We compute the electron affinity and ionisation energy of 12 films with (010) faces with PBE, using VASP, and collect the results in the table. A relaxation with LDA precedes these calculations and fixes the structures.

```
crystal         crystal structure    film  electron affinity (eV)  ionisation energy (eV)
MgZn2S3(010)                   Cm   5.7 Å                     3.0                    5.74
Si2GeN4(010)               P2_1/m   7.4 Å                     4.7                    5.77
Ge2SiN4(010)               P2_1/m   7.5 Å                     4.8                    5.83
TiSiO4(010)                  Cmmm   6.2 Å                     6.2                    7.70
HfTiO4(010)                    Pc  14.7 Å                     4.6                    7.31
Sc2TiSiO7(010)                 Cm   8.6 Å                     2.4                    6.33
GaAlAs2(010)                   Cm   9.9 Å                     3.9                    5.26
Ge5Te4S(010)                   Cm   8.1 Å                     4.0                    4.58
SnSiO4(010)                  Cmmm  15.9 Å                     5.3                    7.05
ZrO2(010)                  P2_1/c  10.4 Å                     1.6                    3.48
ScInN2(010)                  Pmmn   9.0 Å                     2.5                    4.03
Ta2O5(010)                   Cmmm  12.9 Å                     4.6                    5.54
```

Where the electron affinity is larger, the ionisation energy is usually higher too. One exception involves Ge5Te4S(010) and Sc2TiSiO7(010). The electron affinity of Ge5Te4S(010) is larger (4.0 eV against 2.4 eV), but its ionisation energy is lower (4.58 eV against 6.33 eV). The 5 crystals that contain silicon have a mean electron affinity of 4.7 eV, the others one of 3.5 eV. The electron affinity reaches its maximum for TiSiO4(010) (6.2 eV) and its minimum for ZrO2(010) (1.6 eV).